The table below lists 9 point defects in crystals that contain carbon with their change in volume per atom, distance to the site's neighbours and maximum gap near the Fermi level. All of these values come from PBE calculations run in VASP 6.6.1.

| crystal | crystal structure | defect | change in volume (%) | mean distance to neighbours (Å) | max. gap near the Fermi level (eV) |
|---|---|---|---|---|---|
| Si3SnC4 | R3m | In-doped, cell of 32 atoms | -0.200 | 2.151 | 0.414 |
| Ca2SiCO6 | R32 | Lu-doped, cell of 40 atoms | -0.107 | 2.276 | 3.583 |
| SiC | R3m | Ga-doped, −1% biaxial strain in the (111) plane, cell of 32 atoms | 0.604 | 1.996 | 1.306 |
| K2CaC2O6 | R-3m | Ba-doped, cell of 44 atoms | 1.319 | 2.947 | 4.267 |
| C | diamond | Si-doped, cell of 54 atoms | 3.033 | 1.732 | 3.776 |
| HfSiC2 | P6_3mc | 6.25% N | -0.763 | 2.015 | 0.932 |
| HfC | P6_3mc | 6.25% N | -0.583 | 2.156 | 0.770 |
| SnC | wurtzite | Al-doped, −0.75% biaxial strain in the (0001) plane, cell of 36 atoms | -0.486 | 2.066 | 0.940 |
| Si4SnC5 | I-4m2 | P-doped, cell of 50 atoms | 2.143 | 2.198 | 1.018 |

If you scan the maximum gap near the Fermi level column, the top value belongs to Ba-doped K2CaC2O6 with 4.267 eV and the bottom value to In-doped Si3SnC4 with 0.414 eV. Roughly speaking, the crystals that have the larger change in volume per atom are also the ones with the larger maximum gap near the Fermi level, though there are exceptions. In-doped Si3SnC4 and HfSiC2 with 6.25% N go against the trend. In-doped Si3SnC4 has the larger change in volume per atom of the two (-0.200 % versus -0.763 %), but its maximum gap near the Fermi level of 0.414 eV is smaller than the 0.932 eV we get for HfSiC2 with 6.25% N. A quick split helps here: the 3 crystals that contain tin come to 0.791 eV in mean maximum gap near the Fermi level, the others to 2.439 eV.